Results for films that contain cadmium: band gap and electron affinity

This table gives the band gap and electron affinity of 13 films that contain cadmium. All values were calculated with PBEsol using GPAW 26.7.0.

<table>
<tr><th>crystal</th><th>crystal structure</th><th>film</th><th>band gap (eV)</th><th>electron affinity (eV)</th></tr>
<tr><td>Na4ZnCdS4(001)</td><td>I222</td><td>5.4 Å</td><td>2.236</td><td>2.6</td></tr>
<tr><td>CsCdBr3(10-10)</td><td>P6_3/mmc</td><td>13.2 Å</td><td>3.039</td><td>2.7</td></tr>
<tr><td>SrCd2Sb2(11-20)</td><td>P-3m1</td><td>9.4 Å</td><td>0.693</td><td>3.3</td></tr>
<tr><td>SrCd2SbAs(11-20)</td><td>–</td><td>9 Å, As at the surface</td><td>0.449</td><td>3.3</td></tr>
<tr><td>SrCd2As2(0001)</td><td>P-3m1</td><td>22.0 Å</td><td>0.212</td><td>4.0</td></tr>
<tr><td>MgCd2Te3(010)</td><td>Imm2</td><td>20.6 Å</td><td>1.457</td><td>4.1</td></tr>
<tr><td>Cd3Se2S(010)</td><td>Imm2</td><td>6.4 Å</td><td>1.598</td><td>4.1</td></tr>
<tr><td>Cd3Ge5Pb2N10(11-20)</td><td>–</td><td>8 Å, Pb at the surface</td><td>0.519</td><td>4.2</td></tr>
<tr><td>CdS(110)</td><td>zinc blende</td><td>8.2 Å</td><td>1.648</td><td>4.3</td></tr>
<tr><td>CdSiP2(11-20)</td><td>R3m</td><td>3.9 Å</td><td>1.343</td><td>4.4</td></tr>
<tr><td>CdPbS2(10-10)</td><td>R-3m</td><td>6.9 Å</td><td>1.144</td><td>4.4</td></tr>
<tr><td>Cd5S3O2(110)</td><td>–</td><td>10 Å, O at the surface</td><td>0.715</td><td>4.7</td></tr>
<tr><td>Sr3Cd2O5(001)</td><td>–</td><td>13 Å, Cd at the surface</td><td>0.582</td><td>5.2</td></tr>
</table>

The smallest electron affinity in this set is that of Na4ZnCdS4(001) (2.6 eV), and the largest is that of Sr3Cd2O5(001) (5.2 eV). The electron affinities show no clear dependence on the band gaps in this table.